We calculated the effective electron mass and lattice parameter a of 10 crystals of space group Fm-3m with WC. The calculations were run in Quantum ESPRESSO 7.5. The results are in the table.

| crystal | electron mass (mₑ) | a (Å) |
|---|---|---|
| K2TaNbO6 | 0.4 | 7.9714 |
| K3P | 0.2 | 7.8343 |
| Cs2TaNbO6 | 0.4 | 8.1917 |
| KSbF6 | 1.2 | 9.1177 |
| LiSbF6 | 1.1 | 7.9145 |
| Rb2TaNbO6 | 0.4 | 8.0499 |
| Na2TaNbO6 | 0.4 | 7.8902 |
| NaSbF6 | 1.0 | 8.4624 |
| K3Bi | 0.1 | 8.5181 |
| K3Sb | 0.1 | 8.3640 |

The effective electron mass does not tell us much about the lattice parameter a in this table. There is no clear pattern. Of the crystals in the table, 4 contain antimony. On average, their lattice parameter a is 8.4647 Å. For the remaining ones it is 8.0759 Å.